## Computed band gaps for a set of crystals that contain cadmium

For 8 crystals that contain cadmium, the band gaps were calculated with r2SCAN+rVV10, using VASP. The table collects the results. The structures used here come from an earlier relaxation with r2SCAN. Unlike the other columns, the mean atomic mass comes from the chemical formula, not from the calculations.

| crystal | structure | band gap (eV) | mean atomic mass (u) |
|---|---|---|---|
| CdSiAsP | I2_12_12_1 | 1.46 | 61.60 |
| Cd3PbSe2S2 | I4/mmm | 0.00 | 95.81 |
| Cd2TeSe | P-4m2 | 0.87 | 107.85 |
| Cd2TeSe | R3m | 0.59 | 107.85 |
| MgCd2C3N6 | C2/m | 2.80 | 30.77 |
| CdCN2 | R-3m | 2.69 | 38.11 |
| YCd | CsCl type | 0.00 | 100.66 |
| Cd2TeSe | P-3m1 | 0.00 | 107.85 |

- In general, the mean atomic mass is lower where the band gap is larger, though not in every case.
- Compare Cd2TeSe (P-4m2) with Cd3PbSe2S2: a larger band gap for Cd2TeSe (P-4m2) (0.87 eV against 0.00 eV) comes with a higher mean atomic mass (107.85 u against 95.81 u).
- Among the 4 crystals that contain selenium, the mean band gap is 0.36 eV. The other crystals give a mean of 1.74 eV.